Below are densities of states near the Fermi level of 13 crystals that contain titanium, calculated with MS2 using VASP. Before these calculations, all structures had been relaxed with PBE. The column of mean atomic mass is taken from the formulas alone.

```
crystal             DOS within 0.2 eV of the Fermi level (states/eV per atom)  mean atomic mass (u)
Sr2TiRuO6 (P4/mmm)                                                      0.382                 42.02
TiMoSi4 (Amm2)                                                          0.537                 42.69
Ti2Nb2CN (Pm)                                                           0.457                 51.26
TiMoN (I4_1md)                                                          0.845                 52.61
TiPdSi2 (Pmn2_1)                                                        0.397                 52.61
TiWSi4 (Amm2)                                                           0.538                 57.34
Ti4PtSi3 (Pm)                                                           0.732                 58.85
Ti3Nb (Cu3Au type)                                                      1.475                 59.13
Ti2IN (P-6m2)                                                           0.743                 59.16
Ba2TiTaO6 (P4/mmm)                                                      0.233                 59.95
Li2ScTiRh4 (R-3m)                                                       0.475                 64.79
Ti3Sb (Pm-3n)                                                           1.620                 66.34
TiWC (P3m1)                                                             0.274                 81.24
```

Density of states near the Fermi level ranges from 0.233 states/eV per atom for Ba2TiTaO6 up to 1.620 states/eV per atom for Ti3Sb. In this table, density of states near the Fermi level and mean atomic mass show no clear relation.

Calculations of this kind do not show whether all of these crystals can be made, and some exist only on paper.